Calculated surface energy, ionisation energy and band gap for films that contain calcium

Below, the table shows the surface energy, ionisation energy and band gap of 7 films that contain calcium, as we calculate them with PBEsol in VASP 6.6.1.

```
crystal         crystal structure    film  surface energy (J/m²)  ionisation energy (eV)  band gap (eV)
Ca2SbBr(11-20)              P-6m2   5.3 Å                   0.31                     4.3            1.5
CaGaN(100)                 P4/nmm   3.5 Å                   1.02                     2.9            0.7
CaAgSb(010)                  Pnma   9.1 Å                   0.83                     3.7            0.4
CaSO4(110)                  F-43m   6.0 Å                   0.19                     7.4            5.3
Ca2BrN(11-20)                R-3m   5.5 Å                   0.96                     2.9            0.6
CaCd2C3N6(010)               C2/m  16.0 Å                   0.47                     5.3            2.5
CaMgS2(11-20)                R-3m   7.7 Å                   0.90                     4.8            2.3
```

Of all the crystals here, CaSO4(110) shows the largest band gap, at 5.3 eV, while CaAgSb(010) shows the smallest band gap, at 0.4 eV. As a rule, the table shows a larger band gap for crystals whose ionisation energy is higher. CaAgSb(010) does not follow this trend. Its ionisation energy is higher than that of CaGaN(100) (3.7 eV against 2.9 eV), but its band gap is smaller (0.4 eV against 0.7 eV).